Crystals of space group P3m1: minimum direct gap and volume per atom

For 14 crystals of space group P3m1, the table gives the minimum direct gap and volume per atom, as calculated with r2SCAN+D3(BJ) in VASP.

```
crystal      minimum direct gap (eV)  volume per atom (Å³)
Si2SnC3                          2.8                  12.1
MgCdS2                           2.5                  23.6
Al2InP3                          2.5                  21.8
MgZnO2                           2.3                  11.7
SiSnS4                           1.7                  20.5
AlBP2                            1.6                  15.8
HfSnSeS3                         1.6                  23.4
WMoTe2Se2                        1.2                  22.9
Pt2SnSe3S3                       1.1                  21.3
W2Mo2Se3S5                       1.0                  18.8
Ga8Te3Se5                        0.9                  26.6
GePbP2                           0.6                  27.2
In8Te4Se3S                       0.4                  32.3
Bi5SbTe7Se2                      0.2                  33.1
```

Crystals with a larger volume per atom mostly have a smaller minimum direct gap. MgCdS2 and W2Mo2Se3S5 go against this. MgCdS2 has the larger volume per atom (23.6 Å³ against 18.8 Å³), yet its minimum direct gap is larger: 2.5 eV against 1.0 eV. Of all entries, Si2SnC3 has the largest minimum direct gap and Bi5SbTe7Se2 the smallest: 2.8 eV and 0.2 eV.